# Calculated surface energy, mean nearest-neighbour distance and density of states near the Fermi level for films that contain gold

This table covers 9 films that contain gold. Its columns hold the surface energy, mean nearest-neighbour distance and density of states near the Fermi level, which we obtain from PBEsol calculations in GPAW.

```
crystal	crystal structure	film	surface energy (J/m²)	mean nearest-neighbour distance (Å)	DOS within 0.2 eV of the Fermi level (states/eV per atom)
Mn2AuIr(110)	P4/mmm	5.9 Å	2.076	2.632	1.08
AuRuGe2(100)	Pmn2_1	5.5 Å	1.404	2.448	0.55
Li2GaAu(110)	F-43m	6.5 Å	0.959	2.590	0.38
CuAuSn2(10-10)	P-3m1	14.7 Å	0.821	2.641	0.44
Ga2Au(111)	antifluorite	10.5 Å	0.810	2.636	0.44
InAgAu(110)	half-Heusler	9.0 Å	0.810	2.738	0.45
Li2Au5(100)	C2/m	9.4 Å	0.793	2.721	0.26
Ga4In2Au3(0001)	P-3m1	10.8 Å	0.674	2.659	0.36
In4Au(100)	C2/m	9.1 Å	0.505	2.842	0.32
```

On the whole, the crystals with the higher density of states near the Fermi level also have the higher surface energy. The tendency fails for InAgAu(110) against Li2GaAu(110): the density of states near the Fermi level of InAgAu(110) is higher (0.45 states/eV per atom versus 0.38 states/eV per atom), and still its surface energy is lower (0.810 J/m² versus 0.959 J/m²).